Net spin moments per atom of crystals with the spinel structure

This memo covers 7 crystals with the spinel structure. Their net spin moments per atom come from AM05 calculations run in SIESTA and are given in the table that follows. Before these calculations, all structures had been relaxed with PBEsol. Do not count the mean atomic mass among the computed results. It is fixed by the formula.

```
crystal  net moment per atom (μB)  mean atomic mass (u)
Mn2SiO4                     1.393                    29
Fe2SiO4                     1.143                    29
Co2SiO4                     0.857                    30
GeNi2O4                     0.571                    36
ZnNi2O4                     0.281                    35
CuRh2O4                     0.072                    48
Ni2CuO4                     0.000                    35
```

The table shows an inverse tendency between net spin moment per atom and mean atomic mass. A larger net spin moment per atom mostly comes with a lower mean atomic mass. When GeNi2O4 and Ni2CuO4 are compared, the tendency is reversed: GeNi2O4 has the larger net spin moment per atom, 0.571 μB against 0.000 μB, yet its mean atomic mass is higher, 36 u against 35 u. The largest net spin moment per atom in the table belongs to Mn2SiO4, and the smallest net spin moment per atom belongs to Ni2CuO4.